Minimum direct gap, volume per atom and effective hole mass for crystals of three elements

For 16 crystals of three elements, the table reports minimum direct gap, volume per atom and effective hole mass. All entries come from r2SCAN+D3(BJ)-ATM calculations run in the unnamed plane-wave code.

| crystal | minimum direct gap (eV) | volume per atom (Å³) | hole mass (mₑ) |
|---|---|---|---|
| Ga5SbAs4 (Imm2) | 0.6 | 23.610 | 0.11 |
| GaIn4P5 (R3m) | 0.9 | 24.393 | 0.19 |
| Zn4TeSe3 (P3m1) | 1.1 | 23.888 | 0.31 |
| Zn5Se2S3 (R3m) | 2.1 | 20.579 | 0.39 |
| NbBiC2 (P6_3mc) | 1.4 | 19.273 | 0.46 |
| WMoO4 (P-6m2) | 1.5 | 11.466 | 0.53 |
| AsPO4 (Cmcm) | 1.7 | 12.008 | 0.58 |
| Sn4Se5S3 (Cm) | 1.2 | 25.360 | 0.86 |
| SrCa4O5 (C2/m) | 4.3 | 14.322 | 0.89 |
| TiPBr (P3m1) | 1.5 | 22.095 | 0.97 |
| Na3AuI4 (R-3m) | 2.0 | 31.356 | 0.97 |
| P4S3O3 (C2) | 2.6 | 18.795 | 1.15 |
| LiScO2 (P6_3/mmc) | 4.4 | 12.371 | 1.17 |
| La2Si2O7 (P2_1/m) | 5.5 | 14.695 | 1.83 |
| TeH6C8 (P2_1) | 2.2 | 11.934 | 2.71 |
| GaInF6 (R-3) | 5.6 | 12.727 | 3.09 |

Sorting by effective hole mass shows a tendency: the larger the effective hole mass, the larger the minimum direct gap, with some departures. Sn4Se5S3 and Zn5Se2S3 run against this tendency: Sn4Se5S3 has the larger effective hole mass of the two (0.86 mₑ against 0.39 mₑ), yet its minimum direct gap is smaller (1.2 eV against 2.1 eV). Also against the trend: TeH6C8 has a larger effective hole mass than SrCa4O5 (2.71 mₑ vs. 0.89 mₑ) but a smaller minimum direct gap (2.2 eV vs. 4.3 eV). At 3.09 mₑ, the effective hole mass of GaInF6 is the largest listed. Ga5SbAs4 sits at the other end with 0.11 mₑ.